Results for crystals that contain tin: volume per atom and density

The following table covers 7 crystals that contain tin. It shows their calculated volume per atom and density, obtained with GFN1-xTB in tblite.

\begin{tabular}{lrr}
\hline
crystal & volume per atom (Å³) & density (g/cm³) \\
\hline
Si5SnC6 (Cm) & 11.55 & 4.0 \\
Si3SnC4 (Amm2) & 11.68 & 4.5 \\
Si3Sn (I-42d) & 17.54 & 4.8 \\
Ge5Sn (I-4m2) & 25.51 & 5.2 \\
Ge5Sn (C2/m) & 25.47 & 5.2 \\
Ge3Sn (P6\_3mc) & 26.15 & 5.3 \\
GeSn (P-6m2) & 28.34 & 5.6 \\
\hline
\end{tabular}

For the volume per atom, the two ends of the range are GeSn and Si5SnC6. GeSn sits at the top with 28.34 Å³, and Si5SnC6 sits at the bottom with 11.55 Å³. Most crystals with a higher density also have a larger volume per atom. This is a tendency, not a strict rule. The density follows from two numbers: the mean atomic mass and the volume per atom. Their ratio, taken in u per Å³ and multiplied by 1.6605, gives the density in g/cm³. For the volume per atom, a mean of 13.59 Å³ holds for the 3 crystals that contain silicon, and a mean of 26.37 Å³ for the others.